Table of shear modulus, transverse speed of sound and longitudinal speed of sound for crystals that contain selenium

This table gives shear modulus, transverse speed of sound and longitudinal speed of sound for 9 crystals that contain selenium. None of these values are measured. They come from PET-OMAD-S calculations carried out in UPET. Keep in mind that the mean atomic mass is taken from the formula and is not an outcome of the calculations.

<table>
<tr><th>crystal</th><th>mean atomic mass (u)</th><th>shear modulus (GPa)</th><th>transverse speed of sound (km/s)</th><th>longitudinal speed of sound (km/s)</th></tr>
<tr><td>Be5SeS4 (I-4m2)</td><td>25.23</td><td>59.8</td><td>4.58</td><td>7.69</td></tr>
<tr><td>Ca2WSeO8 (I-4)</td><td>39.25</td><td>36.9</td><td>2.67</td><td>5.08</td></tr>
<tr><td>Ga4Cu2P2SeS3 (C2)</td><td>53.59</td><td>35.9</td><td>2.79</td><td>5.25</td></tr>
<tr><td>Be3CdSe3S (R3m)</td><td>51.05</td><td>34.6</td><td>2.77</td><td>5.12</td></tr>
<tr><td>Ca4TeSe3 (Pm-3m)</td><td>65.60</td><td>29.9</td><td>2.71</td><td>4.59</td></tr>
<tr><td>Ca2TeSe (P4/mmm)</td><td>71.68</td><td>28.2</td><td>2.59</td><td>4.48</td></tr>
<tr><td>InAgSe2 (R-3m)</td><td>95.16</td><td>24.1</td><td>1.82</td><td>3.72</td></tr>
<tr><td>Cd3SnTe2Se2 (C2/m)</td><td>108.64</td><td>23.9</td><td>1.84</td><td>3.47</td></tr>
<tr><td>In2AgAsSe2 (I-4m2)</td><td>95.06</td><td>17.2</td><td>1.74</td><td>3.62</td></tr>
</table>

Of all the crystals listed, Be5SeS4 has the highest longitudinal speed of sound, at 7.69 km/s. The lowest value belongs to Cd3SnTe2Se2, at 3.47 km/s. The transverse speed of sound and the longitudinal speed of sound tend to go together in this table: a higher transverse speed of sound usually comes with a higher longitudinal speed of sound. Compare Ca4TeSe3 with Ca2WSeO8. Although Ca4TeSe3 has the higher transverse speed of sound (2.71 km/s versus 2.67 km/s), its longitudinal speed of sound of 4.59 km/s is lower than the 5.08 km/s of Ca2WSeO8. If we separate out the 3 crystals that contain sulfur, their mean longitudinal speed of sound comes to 6.02 km/s, against 4.16 km/s for the rest.

A word of caution: calculations like these cannot show whether all of these crystals can be made, and a few of them exist only on paper.